We calculated the bulk modulus, longitudinal speed of sound, maximum zone-centre phonon frequency without LO shift and Poisson's ratio of 12 crystals of two elements with CHGNet 0.3.0 in the chgnet package. The table gives the values.

```
crystal	structure	bulk modulus (GPa)	longitudinal speed of sound (km/s)	max. phonon at Γ, no LO shift (cm⁻¹)	Poisson's ratio
LuIn3	Cu3Au type	57.64	2.7	59.76	0.454
Gd2O3	P-3m1	149.73	5.0	449.77	0.369
BAs	zinc blende	104.27	5.2	477.52	0.404
HfCo2	cubic Laves	168.79	4.2	152.07	0.407
ZnAg3	Cu3Au type	89.83	3.4	156.16	0.420
NbN	WC type	347.23	7.3	513.96	0.418
Mg3Cd	Cu3Au type	35.31	3.6	177.28	0.404
Cu2O	Pn-3m	140.91	4.9	517.82	0.494
YAs	rock salt	66.21	3.9	108.14	0.398
AlN	rock salt	216.02	9.9	286.91	0.240
NbAs	I4_1md	161.26	5.1	171.86	0.412
LaIn3	Cu3Au type	45.25	2.6	71.10	0.465
```

Of the crystals in the table, AlN had the highest longitudinal speed of sound, at 9.9 km/s, and LaIn3 the lowest longitudinal speed of sound, at 2.6 km/s. The longitudinal speed of sound and the bulk modulus mostly rose together: crystals with a higher longitudinal speed of sound generally showed a higher bulk modulus. Against this tendency, BAs had a higher longitudinal speed of sound than HfCo2 (5.2 km/s against 4.2 km/s) but a bulk modulus that was lower (104.27 GPa against 168.79 GPa). Mg3Cd and LuIn3 were a further exception: Mg3Cd had the higher longitudinal speed of sound of the two (3.6 km/s against 2.7 km/s), yet its bulk modulus was lower than that of LuIn3 (35.31 GPa against 57.64 GPa).